The table lists the volume per atom, elastic constant C44 and shear modulus of 13 crystals that contain tantalum, calculated with PET-OMAD-S in UPET.

```
crystal            volume per atom (Å³)  C44 (GPa)  shear modulus (GPa)
TaNb5N6 (P-62m)                    10.4      192.6                173.6
Ta3MoN4 (P-6m2)                    10.5      183.0                191.2
TaVN2 (P-6)                        10.2      176.8                163.0
TaReMoP3 (P-6)                     14.4      174.9                106.3
TaSiBi (P4/nmm)                    19.2       97.1                 71.4
Ti2TaRu3 (P4/mmm)                  14.6       89.9                 89.5
TaNb2C3 (P-6m2)                    11.3       75.9                116.9
TaW (Fd-3m)                        16.5       70.1                 67.3
TaNb2WC2 (P3m1)                    13.3       56.2                 85.5
Ta2NbSi3C6 (P3m1)                  12.2       50.4                 81.9
TaW2MoN4 (P3m1)                    11.9       47.3                 57.3
TiTaNb2C2 (P3m1)                   13.5       46.2                 72.5
TaGaGeC (R3m)                      16.8       10.4                 20.4
```

In most pairs of crystals, the one with the higher elastic constant C44 also has the higher shear modulus. TaSiBi and TaNb2WC2 go against this tendency: TaSiBi has the higher elastic constant C44 (97.1 GPa against 56.2 GPa), yet its shear modulus is lower (71.4 GPa against 85.5 GPa). The tendency fails again for TaW against Ta2NbSi3C6. With 70.1 GPa, TaW has a higher elastic constant C44 than Ta2NbSi3C6 with 50.4 GPa, while its shear modulus, 67.3 GPa, is lower than the 81.9 GPa of Ta2NbSi3C6. These results say nothing about whether every crystal here can actually be made. Some are known only from calculations.